For 6 single layers, the effective hole mass, minimum direct gap and mean nearest-neighbour distance were calculated with PBEsol+D3, using SIESTA, and the results are collected in the following table.

| crystal | hole mass (mₑ) | minimum direct gap (eV) | mean nearest-neighbour distance (Å) |
|---|---|---|---|
| LiIO4 | 2.5 | 2.5 | 1.87 |
| SiPbCS | 0.4 | 0.5 | 2.04 |
| MgSn3O4 | 2.9 | 2.7 | 2.12 |
| SnS2 | 0.4 | 1.8 | 2.59 |
| In2TeSe | 0.2 | 1.2 | 2.74 |
| MgPb3I8 | 1.4 | 2.8 | 3.10 |

The effective hole mass ranges from 0.2 mₑ for In2TeSe to 2.9 mₑ for MgSn3O4. In general, the minimum direct gap increases with the effective hole mass, although the correspondence is not strict. One departure concerns LiIO4 and MgPb3I8. With an effective hole mass of 2.5 mₑ, LiIO4 exceeds MgPb3I8 (1.4 mₑ), while its minimum direct gap, at 2.5 eV, is smaller than that of MgPb3I8, at 2.8 eV.